Calculated density and density of states near the Fermi level of crystals of space group Cmmm

This table contains 11 crystals of space group Cmmm and their density and density of states near the Fermi level, each calculated with RPBE in SIESTA 5.4.2.

\begin{tabular}{lrr}
\hline
crystal & density (g/cm³) & DOS within 0.2 eV of the Fermi level (states/eV per atom) \\
\hline
Co3Ir & 12.45 & 1.31 \\
ZrW & 12.05 & 1.27 \\
HfWO4 & 9.49 & 0.79 \\
TiNbO4 & 4.90 & 0.61 \\
TiTaSi2 & 7.55 & 0.55 \\
TiVO4 & 4.25 & 0.52 \\
TiTaO4 & 6.95 & 0.52 \\
HfNbCo4Si4 & 7.69 & 0.52 \\
TiAl2 & 3.48 & 0.45 \\
SrCu2O3 & 5.04 & 0.34 \\
NbCrO4 & 5.15 & 0.14 \\
\hline
\end{tabular}

The density and the density of states near the Fermi level generally rise together across the table. TiTaO4 and TiNbO4 run against this tendency: TiTaO4 has the higher density (6.95 g/cm³ against 4.90 g/cm³), yet its density of states near the Fermi level is lower (0.52 states/eV per atom against 0.61 states/eV per atom). One more deviation occurs between NbCrO4 and TiVO4. Despite the higher density of NbCrO4 (5.15 g/cm³, compared with 4.25 g/cm³ for TiVO4), its density of states near the Fermi level is lower: 0.14 states/eV per atom against 0.52 states/eV per atom. In the series TiVO4 0.52 states/eV per atom, TiNbO4 0.61 states/eV per atom, TiTaO4 0.52 states/eV per atom, one element is replaced by the next one down its group, but the density of states near the Fermi level neither rises nor falls throughout.